## Computed effective hole mass and electron affinity for a set of sheets that contain tellurium

This entry collects the effective hole mass and electron affinity of 11 sheets that contain tellurium. The values are results of PBE calculations performed with VASP.

| crystal | hole mass (mₑ) | electron affinity (eV) |
|---|---|---|
| GaInTe2 | 2.459 | 3.95 |
| GaGeTe | 1.388 | 4.29 |
| WMoTe2Se2 | 0.662 | 3.66 |
| Sb2Te2O | 0.471 | 3.72 |
| Hf2Sn2TeSe4S3 | 0.374 | 5.72 |
| Zr2TeSe3 | 0.263 | 5.35 |
| InBiTe2Se | 0.247 | 4.91 |
| ZrHfSiGeTe8 | 0.207 | 3.98 |
| Ge8Te5Se3 | 0.202 | 3.37 |
| Sc2Te3 | 0.173 | 4.72 |
| GeTe | 0.146 | 3.39 |

The largest effective hole mass in the table belongs to GaInTe2 (2.459 mₑ). The smallest is that of GeTe (0.146 mₑ). For the crystals listed, knowledge of the electron affinity gives little indication of the effective hole mass.